### Computed density and band gap for a set of crystals that contain hydrogen

The table lists the density and band gap of 14 crystals that contain hydrogen, all calculated with vdW-DF-cx in SIESTA.

| crystal | structure | density (g/cm³) | band gap (eV) |
|---|---|---|---|
| CaInH2N | P-6m2 | 2.842 | 0.501 |
| NaH | rock salt | 1.372 | 3.854 |
| MgH2 | Pbcn | 1.432 | 3.701 |
| LuH2 | fluorite | 9.578 | 0.000 |
| NaScH2F2 | R3m | 2.514 | 3.300 |
| NaLiH2 | P4/mmm | 1.141 | 3.786 |
| PTe3H | R-3 | 6.087 | 0.000 |
| Sr2HN | R-3m | 4.065 | 1.845 |
| BaCuH3 | cubic perovskite | 5.745 | 0.000 |
| H2SeO3 | P1 | 3.390 | 3.767 |
| AsTe3H | R-3 | 6.375 | 0.000 |
| ScInH2F2 | R3m | 3.540 | 0.667 |
| CdAgHCO3 | P-6m2 | 5.562 | 1.630 |
| ScHO2 | Cmc2_1 | 3.149 | 4.493 |

A mean band gap of 3.647 eV holds for the 3 crystals that contain sodium, against 1.509 eV for the rest. There is a tendency for the band gap to be smaller in crystals whose density is higher.

Compare Sr2HN with CaInH2N: a higher density for Sr2HN (4.065 g/cm³ against 2.842 g/cm³) comes with a larger band gap (1.845 eV against 0.501 eV). The trend also fails for ScHO2 relative to MgH2. Although its density is higher (3.149 g/cm³ versus 1.432 g/cm³), ScHO2 has a band gap of 4.493 eV, which is larger than the 3.701 eV of MgH2.

Not all of these crystals are necessarily accessible. Calculations like these cannot decide that, and some structures exist only on paper.